## Crystals that contain selenium: density of states near the Fermi level, formation energy and mean nearest-neighbour distance

The table below lists the density of states near the Fermi level, formation energy and mean nearest-neighbour distance of 8 crystals that contain selenium, calculated with LDA in CP2K 2026.2.

| crystal | structure | DOS within 0.2 eV of the Fermi level (states/eV per atom) | formation energy (eV/atom) | mean nearest-neighbour distance (Å) |
|---|---|---|---|---|
| Cd4P2Se | P-6m2 | 0.064 | -0.027 | 2.485 |
| Cd4As2Se | P-6m2 | 0.084 | -0.062 | 2.557 |
| Cd4Sb2Se | P-6m2 | 0.159 | 0.009 | 2.702 |
| In2SnTe2Se2 | R3m | 0.218 | -0.358 | 2.820 |
| ZrSnSe4 | C2/m | 0.257 | -0.789 | 2.672 |
| Ga2Te2Se | C2/m | 0.328 | -0.197 | 2.574 |
| YSe | rock salt | 0.459 | -1.941 | 2.817 |
| BiSe | rock salt | 0.695 | -0.133 | 3.018 |

The density of states near the Fermi level and the mean nearest-neighbour distance tend to rise together: a higher density of states near the Fermi level usually comes with a larger mean nearest-neighbour distance. For Ga2Te2Se (density of states near the Fermi level 0.328 states/eV per atom, mean nearest-neighbour distance 2.574 Å) and Cd4Sb2Se (density of states near the Fermi level 0.159 states/eV per atom, mean nearest-neighbour distance 2.702 Å), the tendency fails: the higher density of states near the Fermi level belongs to Ga2Te2Se, yet its mean nearest-neighbour distance is smaller. For the 3 crystals in the table that contain cadmium, the mean density of states near the Fermi level comes to 0.102 states/eV per atom. The remaining crystals have a mean of 0.391 states/eV per atom.